# Outward shift of the neighbours, maximum shift of a host atom and defect formation energy of point defects in crystals that contain zinc

We calculate the outward shift of the neighbours, maximum shift of a host atom and defect formation energy of 14 point defects in crystals that contain zinc with PET-OMat-S, using UPET, and collect the results in the table below.

| crystal | crystal structure | defect | mean outward shift of neighbours (Å) | max. shift of a host atom (Å) | defect formation energy (eV) |
|---|---|---|---|---|---|
| Zn4CdTeS4 | R3m | Te-on-S antisite (site 4 of 4), cell of 30 atoms | 0.21 | 0.269 | 0.65 |
| MgZnCd2TeS3 | Pm | Cd-on-Zn antisite, cell of 32 atoms | 0.16 | 0.184 | 0.36 |
| Zn4CdHgTe6 | P3m1 | Hg-on-Te antisite (site 1 of 6), cell of 36 atoms | 0.13 | 0.326 | 2.60 |
| ZnGeO3 | R-3 | Zn-on-Ge antisite, cell of 40 atoms | 0.11 | 0.156 | 3.98 |
| Mg6ZnCdO8 | P4/mmm | Zn-on-Mg antisite (site 2 of 3), cell of 32 atoms | 0.03 | 0.037 | 2.76 |
| Zn2TeSe | P-4m2 | Se vacancy, cell of 31 atoms | 0.02 | 0.780 | 3.16 |
| ZnNi | P4/mmm | Ni-on-Zn antisite, +3% biaxial strain in the (001) plane, cell of 32 atoms | -0.02 | 0.054 | 1.12 |
| Mg4ZnS5 | C2/m | S vacancy (next to 5 Mg and 1 Zn), cell of 29 atoms | -0.10 | 1.380 | 3.12 |
| ZnAl2Se4 | I-4 | Zn vacancy, cell of 34 atoms | -0.12 | 0.134 | 3.23 |
| ZnSe | R3m | Se vacancy (site 4 of 4), cell of 31 atoms | -0.12 | 0.903 | 3.35 |
| Mg2ZnCd2Te5 | Cm | Zn-on-Cd antisite (site 1 of 2), cell of 30 atoms | -0.15 | 0.159 | 0.04 |
| Mg2ZnCd4HgTe8 | Imm2 | Mg vacancy (site 1 of 2), cell of 31 atoms | -0.18 | 0.230 | 3.12 |
| ZnBe3O4 | Amm2 | Be-on-Zn antisite, cell of 32 atoms | -0.23 | 0.246 | -2.99 |
| Mg2Zn4Te3S3 | P3m1 | Te vacancy (site 3 of 3), cell of 35 atoms | -0.38 | 0.666 | 2.87 |

The Zn-on-Ge antisite in ZnGeO3 has the highest defect formation energy in the table (3.98 eV), and the Be-on-Zn antisite in ZnBe3O4 has the lowest defect formation energy (-2.99 eV). Across the table, the maximum shift of a host atom does not follow the defect formation energy in any clear way. Close agreement in defect formation energy, 3.16 eV for the Se vacancy in Zn2TeSe and 3.12 eV for the Mg vacancy in Mg2ZnCd4HgTe8, comes with a clear difference in maximum shift of a host atom, 0.780 Å and 0.230 Å. The energies given here are for neutral defects, with the pure elements as the source and sink of atoms.